Calculated Fermi velocity and density of states near the Fermi level of crystals of three elements

For 16 crystals of three elements, the Fermi velocity and density of states near the Fermi level given here were calculated with r2SCAN, using VASP. Before these calculations, the structures were relaxed with PBEsol. The mean atomic mass is not a result of the calculations but follows directly from the formula.

| crystal | structure | mean atomic mass (u) | mean Fermi velocity (×10⁵ m/s) | DOS within 0.2 eV of the Fermi level (states/eV per atom) |
|---|---|---|---|---|
| Mg2ZnPd | P4/mmm | 55.1 | 11.137 | 0.282 |
| GaBiN2 | P4/mmm | 76.7 | 8.435 | 0.227 |
| HfNbC2 | P4/mmm | 73.9 | 7.659 | 0.275 |
| Cu2AgPt | Pmm2 | 107.5 | 7.332 | 0.324 |
| CoNiSn2 | P-3m1 | 88.8 | 6.031 | 0.568 |
| Ca2GaPb | Amm2 | 89.3 | 4.973 | 0.275 |
| HfVN2 | P4/mmm | 64.4 | 4.962 | 0.346 |
| ZrMoN2 | R-3m | 53.8 | 4.877 | 0.511 |
| HgSiBi2 | P3m1 | 161.7 | 4.634 | 0.470 |
| Co2NiPt | P3m1 | 92.9 | 4.236 | 0.728 |
| ZnRuP2 | R3m | 57.1 | 3.965 | 0.674 |
| FeCo2Pd | Pmmm | 70.0 | 3.209 | 0.855 |
| TiGaNi2 | Heusler | 58.7 | 3.033 | 0.785 |
| Mg2ScTa | Pmm2 | 68.6 | 2.973 | 0.919 |
| Mn2PCl | P3m1 | 44.1 | 2.890 | 0.411 |
| AlWN2 | P3m1 | 59.7 | 2.447 | 0.648 |

Of all entries, GaBiN2 has the lowest density of states near the Fermi level at 0.227 states/eV per atom, and Mg2ScTa the highest at 0.919 states/eV per atom. Crystals with a higher Fermi velocity mostly have a lower density of states near the Fermi level.

Co2NiPt goes against this trend. Its Fermi velocity is higher than that of Mn2PCl, 4.236 ×10⁵ m/s against 2.890 ×10⁵ m/s. Yet its density of states near the Fermi level is higher, 0.728 states/eV per atom against 0.411 states/eV per atom. For the 3 crystals in the table that contain cobalt, the mean density of states near the Fermi level comes to 0.717 states/eV per atom. The remaining crystals have a mean of 0.473 states/eV per atom.